## Transverse speed of sound and band gap of crystals of space group I-4

Below are transverse speed of sound and band gap of 12 crystals of space group I-4. The values come from r2SCAN calculations run in GPAW 26.7.0.

| crystal | transverse speed of sound (km/s) | band gap (eV) |
|---|---|---|
| Be2SiGeP4 | 5.0 | 1.095 |
| Al4SeC2S | 4.7 | 1.887 |
| Be2SiGeAs4 | 3.7 | 0.879 |
| Mg2SiGeAs4 | 2.8 | 1.452 |
| Ga4SiGeSe2 | 2.8 | 1.159 |
| Ga4Ge2SeS | 2.8 | 0.990 |
| In2CdS4 | 1.9 | 1.990 |
| AlGaAg2Te4 | 1.8 | 1.170 |
| AlCuHg2Se4 | 1.8 | 0.159 |
| In2CdSe4 | 1.7 | 1.442 |
| NaGa2AgSe4 | 1.6 | 1.508 |
| In2CdTe4 | 1.6 | 1.355 |

Replacing one element by the next heavier one in its group lowers transverse speed of sound each time: In2CdS4 1.9 km/s, In2CdSe4 1.7 km/s, In2CdTe4 1.6 km/s. No clear link between band gap and transverse speed of sound appears in these data. The 4 crystals that contain silicon have a mean transverse speed of sound of 3.6 km/s. The others average 2.2 km/s.